## Calculated distance to the site's neighbours, substitution energy and change in volume per atom for point defects in crystals that contain cobalt

For 8 point defects in crystals that contain cobalt I computed the distance to the site's neighbours, substitution energy and change in volume per atom using PET-OMat-S as implemented in UPET. The values are collected below.

```
crystal	crystal structure	defect	mean distance to neighbours (Å)	substitution energy (eV)	change in volume (%)
AlCo	CsCl type	Ru-doped, cell of 32 atoms	2.51	2.36	1.00
CoNi2Si6	P-3m1	Al-doped, cell of 36 atoms	2.56	-0.27	0.56
AlCo2Si2	P-3m1	Ir-doped, cell of 45 atoms	2.56	0.08	1.33
TaCo3	Cu3Au type	Ni-doped, cell of 32 atoms	2.58	-0.18	0.13
Co	fcc	Sb-doped, cell of 27 atoms	2.60	0.54	3.04
Co2PdPtSi2	P-4m2	Zn-doped, cell of 24 atoms	2.64	0.87	-0.13
TiAlCo4	F-43m	In-doped, cell of 24 atoms	2.84	0.93	1.88
CeCo2Si2	I4/mmm	La-doped, cell of 25 atoms	3.13	0.28	1.20
```

In this set the change in volume per atom does not follow the distance to the site's neighbours in any clear way. Ni-doped TaCo3 and Sb-doped Co are almost equal in distance to the site's neighbours, at 2.58 Å and 2.60 Å. Their changes in volume per atom, 0.13 % and 3.04 %, are not. Of all entries, La-doped CeCo2Si2 comes out with the largest distance to the site's neighbours (3.13 Å), while Ru-doped AlCo has the smallest (2.51 Å). For the defect energies I assume neutral defects and atoms exchanged with the pure elements.